**Calculated gap between filled and empty levels and maximum atomic spin moment for point defects in crystals that contain titanium**

Below are the gap between filled and empty levels and maximum atomic spin moment of 13 point defects in crystals that contain titanium. All values were calculated with PBEsol in VASP.

```
crystal    crystal structure                                                               defect  gap between filled and empty levels (eV)  max. spin moment of an atom (μB)
BaTiB2O6                 R-3                                           Sb-doped, cell of 40 atoms                                     0.000                               0.3
Mg2TiGeO6                 R3                                           Cu-doped, cell of 40 atoms                                     0.000                               0.6
BaTiS4                  C2/c                                           Nb-doped, cell of 48 atoms                                     0.182                               0.4
TiSiO4                  P2/c                                                              4.17% N                                     1.072                               0.5
TiNiBi2S6                 R3                                           Ge-doped, cell of 40 atoms                                     0.000                               1.0
TiNi4GeO8              F-43m                                                              12.5% N                                     0.000                               1.5
TiSi6C7                  R3m                                                              4.76% B                                     0.257                               0.3
TiSiC2                  P3m1                                            V-doped, cell of 36 atoms                                     0.000                               0.1
ZrTiO4                Pmc2_1                                                              6.25% P                                     0.651                               0.3
TiO2                I4_1/amd  In-doped, +2.4% biaxial strain in the (001) plane, cell of 24 atoms                                     0.000                               0.1
Ti2CoNiO6                 R3                           Ti vacancy (site 2 of 2), cell of 39 atoms                                     0.199                               2.7
TiMnO3                   R-3                                            V-doped, cell of 40 atoms                                     0.112                               4.2
Ti4Bi2O11               C2/m                                            P-doped, cell of 34 atoms                                     0.066                               0.2
```

In this table, the maximum atomic spin moment and the gap between filled and empty levels show no clear relation.